# Lattice parameter a and density of crystals of space group I4mm that contain nitrogen

Using UPET and PET-MAD-S 1.6, the lattice parameter a and density were calculated for 8 crystals of space group I4mm that contain nitrogen, as listed in the table below. The mean atomic mass in the table is not a calculated result. It follows directly from the formula.

| crystal | a (Å) | density (g/cm³) | mean atomic mass (u) |
|---|---|---|---|
| ZrHf3In4N8 | 4.550 | 10.10 | 75 |
| Zr3Hf3TiN7 | 3.203 | 9.75 | 68 |
| Zr3HfIn4N8 | 4.564 | 8.56 | 64 |
| TiTaNb5N7 | 3.073 | 8.87 | 57 |
| YSc2In2N5 | 3.295 | 6.31 | 48 |
| LaSc4Al2N7 | 3.177 | 4.77 | 34 |
| ScAlGaN3 | 3.039 | 5.23 | 31 |
| Ti7C3N4 | 3.030 | 5.15 | 31 |

Crystals with a higher mean atomic mass mostly have a larger lattice parameter a as well. ZrHf3In4N8 does not fit this tendency. Its mean atomic mass is higher than that of Zr3HfIn4N8 (75 u against 64 u), yet its lattice parameter a is smaller (4.550 Å against 4.564 Å). The 3 crystals that contain indium have a mean lattice parameter a of 4.136 Å, the others one of 3.104 Å.